For 13 point defects in crystals that contain tin I computed the distance to the site's neighbours and change in volume per atom with MACE-MPA-0 in MACE. The table gives the results.

```
crystal     crystal structure                      defect  mean distance to neighbours (Å)  change in volume (%)
Si3Ge3Sn4                Imm2                      25% Al                           2.6037                 -2.94
Si3Sn                   P-4m2  As-doped, cell of 32 atoms                           2.4756                 -1.60
SnO2                 P4_2/mnm  Be-doped, cell of 24 atoms                           2.1543                 -1.59
ZrSn3S8                  R-3m                    8.33% Ga                           2.5215                 -1.23
Si4Ge3SnC2                 Cm   P-doped, cell of 30 atoms                           2.3677                 -0.81
Ba3ZrSn2O9             P4/mmm  Sr-doped, cell of 30 atoms                           2.9469                 -0.80
Si2Ge3Sn2C                R3m  As-doped, cell of 32 atoms                           2.5436                  0.12
Ga4SnSb2Te              I-42m  Bi-doped, cell of 32 atoms                           2.7702                  0.38
AgSnSe2                  R-3m                    14.3% Pb                           3.0339                  0.74
Si4GeSnN8                  P1  Al-doped, cell of 28 atoms                           1.9415                  0.82
MnCu2SnS4               I-42m                      25% Pd                           2.4181                  1.31
Si2Ge5Sn                   Cm                       5% In                           2.6371                  1.48
Li2ZnSnSe4                I-4  Cd-doped, cell of 32 atoms                           2.6662                  1.54
```

The change in volume per atom and the distance to the site's neighbours do not appear to be related in any clear way here.